Below are calculated lattice parameters a for 8 crystals with the fluorite structure. Method: BLYP, program: VASP 6.6.1. The mean atomic mass is simply taken from each formula and isn't part of the calculated results.

| crystal | a (Å) | mean atomic mass (u) |
|---|---|---|
| RhO2 | 4.9777 | 45 |
| ZrO2 | 5.1689 | 41 |
| SnO2 | 5.2087 | 50 |
| PbO2 | 5.4977 | 80 |
| CdF2 | 5.5154 | 50 |
| CaF2 | 5.5541 | 26 |
| NiSi2 | 5.5545 | 38 |
| PbF2 | 6.0628 | 82 |

Of all the crystals here, RhO2 has the smallest lattice parameter a, 4.9777 Å, and PbF2 the largest, 6.0628 Å. Lattice parameter a and mean atomic mass don't follow each other in any obvious way here.